# Surface energy and mean nearest-neighbour distance of films with (010) faces

We collect here the surface energy and mean nearest-neighbour distance of 6 films with (010) faces. Each value was computed with SevenNet-0 using SevenNet.

| crystal | crystal structure | film | surface energy (J/m²) | mean nearest-neighbour distance (Å) |
|---|---|---|---|---|
| Al6CoNiRu4(010) | Cmmm | 18.5 Å | 2.09 | 2.497 |
| Li2ZrO3(010) | C2/c | 9.1 Å | 2.07 | 1.977 |
| ZrTiSi2(010) | Pmc2_1 | 5.1 Å | 1.93 | 2.514 |
| TiNiSi(010) | Pnma | 7.3 Å | 1.87 | 2.378 |
| Al3Ag(010) | C2/m | 4.4 Å | 0.78 | 2.740 |
| AlGa5As6(010) | Cm | 6.1 Å | 0.54 | 2.447 |

Within this table, the surface energy and the mean nearest-neighbour distance show no evident correlation.